# Crystals of space group C2/m that contain sulfur: density and volume per atom

We ran SevenNet-l3i5 calculations in SevenNet 0.13.0 for 12 crystals of space group C2/m that contain sulfur. The table shows the resulting density and volume per atom. Mean atomic masses were not calculated. They were taken from the formulas.

| crystal | density (g/cm³) | volume per atom (Å³) | mean atomic mass (u) |
|---|---|---|---|
| Pb6Se5S | 7.82 | 29.57 | 139.18 |
| Pb4SeS3 | 7.49 | 27.83 | 125.49 |
| CoNi2Sn2S2 | 6.89 | 16.45 | 68.27 |
| Cd5Se3S2 | 6.32 | 22.66 | 86.31 |
| Cd4PbS5 | 6.16 | 22.03 | 81.71 |
| TaPb2AsS6 | 6.09 | 23.51 | 86.26 |
| TaPb2SbS6 | 6.03 | 25.03 | 90.95 |
| VMo2S4 | 5.41 | 16.27 | 53.01 |
| Sn4SeS3 | 5.27 | 25.62 | 81.25 |
| Ge4SeS3 | 4.62 | 20.91 | 58.21 |
| Ba2LaNbS6 | 4.20 | 27.61 | 69.88 |
| CaMn5S6 | 3.83 | 18.32 | 42.26 |

On the whole, the mean atomic mass is higher in crystals whose volume per atom is larger. Ba2LaNbS6 breaks the pattern when set beside Cd5Se3S2. Its volume per atom is larger (27.61 Å³ against 22.66 Å³). Its mean atomic mass, however, is lower (69.88 u against 86.31 u). In the series Ge4SeS3 20.91 Å³, Sn4SeS3 25.62 Å³, Pb4SeS3 27.83 Å³, each heavier element gives a larger value of volume per atom.